I calculated the density of states near the Fermi level and basal-plane product of resistivity and mean free path of 7 crystals that contain arsenic with PBE, using VASP, and collected the results in the table below.

| crystal | structure | DOS within 0.2 eV of the Fermi level (states/eV per atom) | basal-plane product of resistivity and mean free path (×10⁻¹⁶ Ω m²) |
|---|---|---|---|
| LiAs | P4/mmm | 0.3 | 6.62 |
| SnAs | I4mm | 0.3 | 9.50 |
| VWAsC | R3m | 0.6 | 14.38 |
| BaPd2As2 | I4/mmm | 0.5 | 17.50 |
| CaPd2As2 | I4/mmm | 0.4 | 18.13 |
| TiAlAs2 | P-4m2 | 0.8 | 23.32 |
| Ga2AsN | R3m | 0.1 | 37.90 |

Knowing the density of states near the Fermi level of a crystal in this table tells little about its basal-plane product of resistivity and mean free path.